# Calculated change in volume per atom, maximum gap near the Fermi level and maximum atomic spin moment of point defects in crystals that contain indium

The table lists the change in volume per atom, maximum gap near the Fermi level and maximum atomic spin moment of 7 point defects in crystals that contain indium, calculated with PBEsol in the unnamed plane-wave code.

```
crystal    crystal structure                      defect  change in volume (%)  max. gap near the Fermi level (eV)  max. spin moment of an atom (μB)
TaInO4                  P2/c                     3.12% H                   0.5                                3.18                             0.123
YAlGaInO6                 R3  Mg-doped, cell of 40 atoms                  −0.8                                3.07                             0.061
ScAlIn2O6                 R3  Zn-doped, cell of 40 atoms                   1.3                                2.51                             0.113
GaInO3                  C2/m                    12.5% Zn                   0.6                                1.46                             0.160
YAl2InN4               P-42m                       25% C                   2.9                                0.63                             0.440
In2O3                   R-3c  Cu-doped, cell of 30 atoms                  −2.1                                0.61                             0.898
YScInN3                 I4mm   C-doped, cell of 30 atoms                   0.9                                0.33                             0.287
```

The maximum atomic spin moment and the maximum gap near the Fermi level tend to move in opposite directions across the table. A counterexample is TaInO4 with 3.12% H, whose maximum atomic spin moment of 0.123 μB is larger than the 0.061 μB of Mg-doped YAlGaInO6, while its maximum gap near the Fermi level, 3.18 eV, is larger than the 3.07 eV found for Mg-doped YAlGaInO6. The maximum gap near the Fermi level of TaInO4 with 3.12% H, 3.18 eV, is the largest in the table, and that of C-doped YScInN3, 0.33 eV, is the smallest.